### Crystals with the half-Heusler structure and their Fermi velocities

We look at the Fermi velocities of 6 crystals with the half-Heusler structure. The numbers are calculated, not measured. The method is SCAN, and the program is GPAW. The atomic positions and cells had already been relaxed with PBE. The column for mean atomic mass comes from the chemical formula alone.

| crystal | mean atomic mass (u) | mean Fermi velocity (×10⁵ m/s) |
|---|---|---|
| MgPtSb | 114 | 8.1 |
| MnPtSb | 124 | 7.6 |
| PdPtSi | 110 | 6.5 |
| CoPdSi | 64 | 5.3 |
| NiPdSi | 64 | 4.8 |
| AlCoCu | 50 | 3.1 |

Of all crystals in the table, MgPtSb has the highest Fermi velocity, at 8.1 ×10⁵ m/s. The lowest Fermi velocity belongs to AlCoCu, at 3.1 ×10⁵ m/s. Crystals with a higher Fermi velocity mostly have a higher mean atomic mass as well. This is a tendency, not a strict rule. Compare MgPtSb with MnPtSb. The Fermi velocity of MgPtSb is higher, 8.1 ×10⁵ m/s against 7.6 ×10⁵ m/s. But the mean atomic mass of MgPtSb is lower, 114 u against 124 u. Among the crystals that contain platinum, 3 in all, the mean Fermi velocity is 7.4 ×10⁵ m/s. Among the remaining ones it is 4.4 ×10⁵ m/s.